### Computed volume per atom and minimum direct gap of crystals that contain barium

For 14 crystals that contain barium, MS2 calculations in VASP 6.6.1 yield the volume per atom and minimum direct gap shown in the table. The calculations do not produce the mean atomic mass. The formula determines it.

<table>
<tr><th>crystal</th><th>volume per atom (Å³)</th><th>minimum direct gap (eV)</th><th>mean atomic mass (u)</th></tr>
<tr><td>BaLiBi (P6_3/mmc)</td><td>32.9</td><td>0.7</td><td>117.75</td></tr>
<tr><td>BaZrO3 (cubic perovskite)</td><td>14.8</td><td>3.7</td><td>55.31</td></tr>
<tr><td>Ba2HfGeO6 (P4/mmm)</td><td>13.3</td><td>2.1</td><td>62.18</td></tr>
<tr><td>BaLiAs (P6_3/mmc)</td><td>26.9</td><td>1.2</td><td>73.06</td></tr>
<tr><td>BaSrSeO (P4/mmm)</td><td>27.2</td><td>2.0</td><td>79.98</td></tr>
<tr><td>Ba2TaBiO6 (Pmm2)</td><td>17.6</td><td>2.4</td><td>76.06</td></tr>
<tr><td>Ba2ZrPbO6 (I4/m)</td><td>15.2</td><td>2.4</td><td>66.91</td></tr>
<tr><td>BaSn2PbO6 (P4/mmm)</td><td>13.7</td><td>2.4</td><td>67.79</td></tr>
<tr><td>Ba2ZrHfO6 (Fm-3m)</td><td>14.6</td><td>3.6</td><td>64.04</td></tr>
<tr><td>BaO (P6_3/mmc)</td><td>24.5</td><td>2.5</td><td>76.66</td></tr>
<tr><td>BaTiO3 (Amm2)</td><td>12.8</td><td>2.3</td><td>46.64</td></tr>
<tr><td>BaTiSe3 (P3m1)</td><td>26.8</td><td>0.9</td><td>84.42</td></tr>
<tr><td>BaSe (rock salt)</td><td>36.3</td><td>2.5</td><td>108.15</td></tr>
<tr><td>BaLiSb (P6_3/mmc)</td><td>31.5</td><td>1.1</td><td>88.68</td></tr>
</table>

BaSe has the largest volume per atom in the table, at 36.3 Å³, and BaTiO3 the smallest, at 12.8 Å³. Crystals with a larger volume per atom mostly have a higher mean atomic mass as well. One exception is BaZrO3 compared with BaSn2PbO6. Its volume per atom is larger (14.8 Å³ against 13.7 Å³), while its mean atomic mass is lower (55.31 u against 67.79 u). The pair of BaLiAs and BaO likewise runs against the trend. Although BaLiAs has a larger volume per atom (26.9 Å³, against 24.5 Å³), its mean atomic mass is lower, at 73.06 u compared with 76.66 u for BaO.